The table lists the formation energy, effective hole mass, band gap and mean nearest-neighbour distance of 7 crystals of space group P6_3, all calculated with r2SCAN in VASP.

| crystal | formation energy (eV/atom) | hole mass (mₑ) | band gap (eV) | mean nearest-neighbour distance (Å) |
|---|---|---|---|---|
| SiSbAsO7 | −1.691 | 2.772 | 2.990 | 1.7404 |
| La3AgGeS7 | −1.783 | 1.103 | 2.290 | 2.4691 |
| La3AgSiS7 | −1.878 | 1.287 | 2.263 | 2.4296 |
| SnSiO4 | −2.217 | 3.025 | 3.775 | 1.6661 |
| KGaSiO4 | −2.581 | 2.561 | 4.627 | 1.8385 |
| KAlSiO4 | −3.068 | 1.999 | 5.222 | 1.8264 |
| KScSiO4 | −3.121 | 2.751 | 4.803 | 1.8539 |

Crystals with a higher formation energy tend to have a smaller band gap. SiSbAsO7 and La3AgSiS7 provide a counterexample. The formation energy of SiSbAsO7 is higher (−1.691 eV/atom against −1.878 eV/atom), but the band gap of SiSbAsO7 is larger (2.990 eV against 2.263 eV). At 5.222 eV, the band gap of KAlSiO4 is the largest in the table. At the other end stands La3AgSiS7, whose band gap of 2.263 eV is the smallest.